### Table of minimum direct gaps for crystals of space group Cm

11 crystals of space group Cm. Columns: minimum direct gaps. Values calculated with HSE06@PBE, run in GPAW. Before the runs, all structures had been relaxed with PBEsol. The mean atomic mass column comes from the formula, not from the calculations.

```
crystal        mean atomic mass (u)  minimum direct gap (eV)
Zn3CdTe4                      102.4                    1.890
Si3SnC4                        31.4                    3.268
Si5Ge3                         44.8                    1.418
Mg3In2GeO8                     35.9                    3.568
BiSbTe2Se                     133.0                    0.237
Zn4Te2SeS                      78.5                    1.260
Mg2GeSnO6                      33.6                    2.151
MgZnHg3Te5                    132.9                    0.887
Al4GaP5                        33.3                    2.818
AlGa2In3As3P3                  69.0                    0.943
MgSiO3                         20.1                    3.611
```

The largest minimum direct gap belongs to MgSiO3 (3.611 eV) and the smallest to BiSbTe2Se (0.237 eV). Crystals with a larger minimum direct gap mostly have a lower mean atomic mass. Counterexample: minimum direct gap of Zn3CdTe4 is larger than that of AlGa2In3As3P3 (1.890 eV, 0.943 eV), yet the mean atomic mass of Zn3CdTe4 is higher (102.4 u, 69.0 u). Crystals that contain oxygen: 3, mean minimum direct gap 3.110 eV. All others: mean 1.590 eV.